**Table of distance to the site's neighbours and change in volume per atom for point defects in crystals that contain boron**

This table covers 11 point defects in crystals that contain boron. It gives their distance to the site's neighbours and change in volume per atom, calculated with r2SCAN. The program was VASP 6.6.1.

| crystal | crystal structure | defect | mean distance to neighbours (Å) | change in volume (%) |
|---|---|---|---|---|
| YB6 | Pm-3m | Ga-doped, cell of 28 atoms | 2.0039 | 6.32 |
| AlBN2 | P3m1 | 25% Si | 1.8728 | 5.81 |
| AlB3Sb2P2 | Cmm2 | Ge-doped, cell of 32 atoms | 2.5431 | 3.26 |
| Ni2B | I4/mcm | 12.5% Ga | 2.2879 | 5.25 |
| BPO4 | I-4 | 20% Zn | 1.8720 | 8.78 |
| WB2 | P6_3/mmc | 8.33% Ta | 2.3603 | 0.50 |
| Al4BAs5 | R3m | Ti-doped, cell of 30 atoms | 2.4803 | 0.82 |
| RhBO3 | R-3c | Pb-doped, cell of 40 atoms | 2.2801 | 4.64 |
| NaMgBO3 | C2/c | 16.7% Ge | 1.7474 | 4.90 |
| WB3 | R-3m | 12.5% V | 2.2990 | -0.87 |
| ThB6 | Pm-3m | Hf-doped, cell of 28 atoms | 3.0904 | 0.01 |

In most cases a larger change in volume per atom goes with a smaller distance to the site's neighbours. This is a tendency, not a law. Compare Ga-doped YB6 and NaMgBO3 with 16.7% Ge. The change in volume per atom of Ga-doped YB6 is larger: 6.32 % against 4.90 %. But its distance to the site's neighbours is larger: 2.0039 Å against 1.7474 Å.